Crystals that contain silicon: density, mean nearest-neighbour distance and formation energy

The table holds 9 crystals that contain silicon. It lists their density, mean nearest-neighbour distance and formation energy. VASP was used to compute these with r2SCAN. The column for mean atomic mass needs no calculation. It follows directly from the formula.

| crystal | structure | density (g/cm³) | mean atomic mass (u) | mean nearest-neighbour distance (Å) | formation energy (eV/atom) |
|---|---|---|---|---|---|
| Hg2SiH2O5 | Imm2 | 5.89 | 51 | 1.51 | -1.28 |
| Cu2HgSiTe3Se | Cc | 6.28 | 102 | 2.50 | -0.10 |
| YScSi2O7 | C2 | 3.74 | 27 | 1.73 | -3.52 |
| Ti6TaNbSi8 | Pmm2 | 5.51 | 49 | 2.60 | -0.47 |
| TiSiGe2O8 | Pmmn | 5.23 | 29 | 1.83 | -2.45 |
| RuSi3O8 | Immm | 5.08 | 26 | 1.79 | -2.41 |
| NiSi | CsCl type | 6.55 | 43 | 2.43 | -0.24 |
| HfTi2WSi4 | Pmm2 | 7.60 | 71 | 2.63 | -0.31 |
| In2CdSiO6 | P-6m2 | 6.07 | 47 | 1.94 | -1.73 |

Crystals with a higher formation energy mostly have a larger mean nearest-neighbour distance as well. This is a tendency, not a strict rule. An exception: Hg2SiH2O5 has a formation energy of -1.28 eV/atom, above the -2.45 eV/atom of TiSiGe2O8. Its mean nearest-neighbour distance, 1.51 Å, is smaller than the 1.83 Å of TiSiGe2O8.

Another exception follows from Cu2HgSiTe3Se and HfTi2WSi4. For Cu2HgSiTe3Se, the formation energy is -0.10 eV/atom. For HfTi2WSi4, it is -0.31 eV/atom. So Cu2HgSiTe3Se has the higher formation energy. The mean nearest-neighbour distance of Cu2HgSiTe3Se, however, is smaller: 2.50 Å against 2.63 Å. HfTi2WSi4 has the largest mean nearest-neighbour distance in the table, at 2.63 Å. Hg2SiH2O5 has the smallest, at 1.51 Å.